We calculated work function and density of states near the Fermi level for 16 films with (100) faces. The method was r2SCAN. The program was the unnamed code. The results are listed below. The input structures had been relaxed with PBEsol.

| crystal | crystal structure | film | work function (eV) | DOS within 0.2 eV of the Fermi level (states/eV per atom) |
|---|---|---|---|---|
| CoNiSi4(100) | C2/m | 18.5 Å | 5.1 | 0.180 |
| Cu2AgSn(100) | Pmn2_1 | 6.7 Å | 4.6 | 0.367 |
| Zr2Ga(100) | I4/mcm | 9.9 Å | 3.0 | 0.890 |
| CoPtSi2(100) | Pmn2_1 | 6.8 Å | 4.9 | 0.496 |
| Ga3Ir(100) | P4_2/mnm | 6.5 Å | 4.3 | 0.414 |
| TiMo(100) | Cmmm | 7.8 Å | 3.6 | 1.166 |
| InAgSe2(100) | P4/nmm | 3.9 Å | 4.4 | 0.162 |
| ZrTiSi2Ge2(100) | C2 | 8.7 Å | 4.0 | 0.411 |
| PdPtGe2(100) | Pmn2_1 | 9.1 Å | 4.8 | 0.448 |
| VO2(100) | rutile | 11.3 Å | 6.0 | 0.328 |
| TaWMo(100) | Fmm2 | 4.8 Å | 4.0 | 1.272 |
| WGeSn(100) | C2/m | 13.0 Å | 4.5 | 0.558 |
| TaNbSe8(100) | P422 | 11.8 Å | 5.4 | 0.373 |
| TiSiGe(100) | Fdd2 | 4.9 Å | 4.8 | 0.455 |
| ZrHfN(100) | Pmn2_1 | 8.1 Å | 3.2 | 0.709 |
| ThPd2Si2(100) | – | 10 Å, Pd at the surface | 4.1 | 0.623 |

The density of states near the Fermi level ranges from 0.162 states/eV per atom for InAgSe2(100) to 1.272 states/eV per atom for TaWMo(100). A higher density of states near the Fermi level tends to go with a smaller work function. Compare CoPtSi2(100) with InAgSe2(100). The density of states near the Fermi level of CoPtSi2(100), 0.496 states/eV per atom, is higher than the 0.162 states/eV per atom of InAgSe2(100). The work function of CoPtSi2(100), 4.9 eV, is larger than the 4.4 eV of InAgSe2(100). This goes against the tendency.